Point defects in crystals that contain thallium and their calculated distance to the site's neighbours, change in volume per atom and density of states near the Fermi level

For 9 point defects in crystals that contain thallium we calculated the distance to the site's neighbours, change in volume per atom and density of states near the Fermi level with r2SCAN, using VASP, and the results are collected in the table below.

| crystal | crystal structure | defect | mean distance to neighbours (Å) | change in volume (%) | DOS within 0.4 eV of the Fermi level (states/eV per atom) |
|---|---|---|---|---|---|
| YMgTl | P-62m | 16.7% Al | 3.2497 | -1.054 | 0.35 |
| InTlBi2 | Pmma | 25% Mg | 3.4505 | -1.834 | 0.46 |
| TlCu2Se2 | I4/mmm | 10% S | 2.3220 | -0.939 | 0.49 |
| BaMg2Tl | Heusler | Sn-doped, cell of 32 atoms | 3.3644 | -0.433 | 0.39 |
| InTl | R-3m | 25% Cd | 3.3761 | -3.531 | 0.43 |
| TlCu2Te2 | I4/mmm | Cd-doped, cell of 25 atoms | 2.8953 | 3.230 | 0.35 |
| Tl5Te3 | I4/mcm | Se-doped, cell of 32 atoms | 3.4895 | -1.153 | 0.38 |
| Hf2TlC | P6_3/mmc | B-doped, cell of 32 atoms | 2.3025 | 0.936 | 0.28 |
| Li5Tl2 | R-3m | In-doped, cell of 28 atoms | 3.0641 | -0.153 | 0.33 |

The change in volume per atom is largest for Cd-doped TlCu2Te2 (3.230 %) and smallest for InTl with 25% Cd (-3.531 %). There is a general tendency for the change in volume per atom to be smaller where the distance to the site's neighbours is larger. Se-doped Tl5Te3 and InTl with 25% Cd go against this tendency: with a distance to the site's neighbours of 3.4895 Å, Se-doped Tl5Te3 exceeds InTl with 25% Cd (3.3761 Å) in this respect, yet its change in volume per atom, -1.153 %, is larger than that of InTl with 25% Cd, -3.531 %. Sn-doped BaMg2Tl and InTl with 25% Cd have nearly the same distance to the site's neighbours (3.3644 Å and 3.3761 Å), yet their change in volume per atom differs clearly, -0.433 % against -3.531 %.